Volume per atom and density of crystals that contain lutetium

This page collects calculated volume per atom and density for 11 crystals that contain lutetium. The calculations used PBEsol in GPAW. Note on the mass column: these values come from the formulas, not from the calculations.

```
crystal     structure  volume per atom (Å³)  density (g/cm³)  mean atomic mass (u)
LaLuB12         Fm-3m                   9.8             5.36                    32
LuYSi2O7           C2                  12.8             5.10                    39
LuTaO4           Cmmm                  12.8             9.11                    70
LuTaO4             Pc                  12.0             9.67                    70
Ba2LuTaO6      P4/mmm                  14.7             8.22                    73
LuS         rock salt                  18.7             9.18                   104
LuAlIn2        P4/mmm                  21.2             8.44                   108
Lu3AlN          Pm-3m                  19.2             9.78                   113
LuYIr6B4       P6/mmm                  13.1            15.41                   122
LiLu4AlTe8      F-43m                  31.5             6.62                   125
LuIn2Pt        P4/mmm                  20.3            12.29                   150
```

The volume per atom tends to follow the mean atomic mass. Higher values of one mostly come with higher values of the other. LuYIr6B4 breaks the pattern when set beside LuS. Its mean atomic mass is higher (122 u against 104 u). Its volume per atom, however, is smaller (13.1 Å³ against 18.7 Å³). 3 crystals in the table contain aluminium. Their mean volume per atom is 24.0 Å³, compared with 14.3 Å³ for the remaining ones. LiLu4AlTe8 has the largest volume per atom here (31.5 Å³). LaLuB12 has the smallest (9.8 Å³).